The table summarizes the mean nearest-neighbour distance, elastic constant C13 and minimum optical phonon frequency computed for 9 crystals that contain nickel, using the EAM method as implemented in LAMMPS 22 Jul 2025.

| crystal | mean nearest-neighbour distance (Å) | C13 (GPa) | min. optical phonon at Γ (cm⁻¹) |
|---|---|---|---|
| Co2NiCu (I4/mmm) | 2.5131 | 143 | 199.1 |
| AlNi (R-3m) | 2.5055 | 88 | 196.0 |
| Fe4Ni (R-3m) | 2.4678 | 87 | 192.9 |
| CoNiCu2 (I-4m2) | 2.5219 | 122 | 192.2 |
| CoNiPd (I4mm) | 2.5322 | 146 | 136.6 |
| Ni2PdPt (P4mm) | 2.5284 | 169 | 96.1 |
| NiAg (R-3m) | 2.7303 | 91 | 94.1 |
| Co3Ni3Pt (R3m) | 2.4951 | 118 | 45.9 |
| Ni2Cu3Ag3 (P-6m2) | 2.4773 | 68 | -54.9 |

Among the crystals listed, NiAg exhibits the largest mean nearest-neighbour distance, at 2.7303 Å, while Fe4Ni exhibits the smallest, at 2.4678 Å. A broad positive correlation between mean nearest-neighbour distance and elastic constant C13 is observed, with a larger mean nearest-neighbour distance mostly going together with a higher elastic constant C13. One counterexample is found in NiAg, whose mean nearest-neighbour distance is larger than that of Co2NiCu (2.7303 Å against 2.5131 Å) while its elastic constant C13 is lower (91 GPa against 143 GPa).

Negative entries in the table denote imaginary phonon frequencies, which indicate that the structure is not stable in this form.